Calculated data: formation energy and density of 19 crystals of three elements. Method: PBEsol. Program: unnamed code.

| crystal | structure | formation energy (eV/atom) | density (g/cm³) |
|---|---|---|---|
| WSnO5 | Amm2 | −1.8281 | 6.491 |
| ZrTi3N4 | Pmmm | −1.8755 | 6.043 |
| Sn2SN2 | P6_3/mmc | 0.1195 | 6.632 |
| Ta8B3C | P422 | −0.4717 | 15.646 |
| HfSiC2 | Cm | −0.0692 | 7.535 |
| ZrTi3N4 | Pm-3m | −1.8543 | 6.017 |
| Si3Ge2Sn3 | R3m | 0.1192 | 4.689 |
| InAgO | Cmme | −0.2895 | 7.352 |
| BaNaP | P-62m | −0.8122 | 3.854 |
| Ta2SiGe | Cmmm | −0.2184 | 12.069 |
| In5Sb2P3 | R3m | −0.1015 | 5.234 |
| Al8NiAg7 | Pm-3m | −0.0677 | 6.885 |
| TiRuGe | P-62m | −0.6670 | 8.354 |
| MgZn4O5 | I4/mmm | −1.6414 | 6.303 |
| Cu8Se3O | F-43m | 0.1514 | 5.259 |
| CaZn5O6 | P3m1 | −1.6553 | 5.096 |
| LiCuS | half-Heusler | −0.7566 | 4.144 |
| LiAgO2 | R-3m | −0.6251 | 5.907 |
| RuBiO3 | R3c | −0.9917 | 10.095 |

Density ranges from 3.854 g/cm³ for BaNaP to 15.646 g/cm³ for Ta8B3C. The density does not follow the formation energy in any clear way in these data.